For this part of the work we calculated the change in volume per atom and distance to the site's neighbours of 13 point defects in crystals that contain germanium, using PET-MAD-S 1.6 as implemented in UPET 0.3.1, and the results are collected in the table below.

| crystal | crystal structure | defect | change in volume (%) | mean distance to neighbours (Å) |
|---|---|---|---|---|
| Si3Ge3N8 | Pm | Sb-doped, cell of 28 atoms | 2.83 | 1.9430 |
| Ge2Sn2C | Cm | 12.5% In | -0.05 | 2.2870 |
| Si7Ge | P-4m2 | P-doped, −3% biaxial strain in the (001) plane, cell of 32 atoms | -0.43 | 2.3299 |
| BaGaGeH | Cm | 11.1% La, +4.5% biaxial strain in the (11-20) plane | -0.59 | 2.4202 |
| Ge | P6_3/mmc | 12.5% Ga, −3% biaxial strain in the (0001) plane | 0.54 | 2.4473 |
| Si2Ge3 | Cm | As-doped, cell of 30 atoms | 0.25 | 2.4715 |
| Si2Ge3Sn7 | P3m1 | 4.76% Ga | -1.35 | 2.6068 |
| Si3Ge | C2 | 25% Sb | 3.32 | 2.6233 |
| Si3Ge5 | P3m1 | 10% Sb | 3.60 | 2.6398 |
| Si2GeSn | P3m1 | 25% Bi | 2.25 | 2.7499 |
| SiGe3Sn2 | P3m1 | Bi-doped, cell of 36 atoms | 0.99 | 2.7811 |
| Zr4Co7Ge6 | Im-3m | 25% Hf | -0.46 | 2.7834 |
| ZrTiSi2Ge2 | C2 | 25% Al | 1.60 | 2.8387 |

Of all the entries, Si3Ge5 with 10% Sb shows the largest change in volume per atom, namely 3.60 %, and Si2Ge3Sn7 with 4.76% Ga the smallest, namely -1.35 %. Within this set, the change in volume per atom does not follow the distance to the site's neighbours in any recognisable way. Si2GeSn with 25% Bi and Zr4Co7Ge6 with 25% Hf have almost the same distance to the site's neighbours (2.7499 Å and 2.7834 Å), yet their change in volume per atom differs clearly, at 2.25 % and -0.46 %. If we group together the 9 crystals that contain silicon, their mean change in volume per atom comes to 1.45 %, while the other crystals average -0.14 %.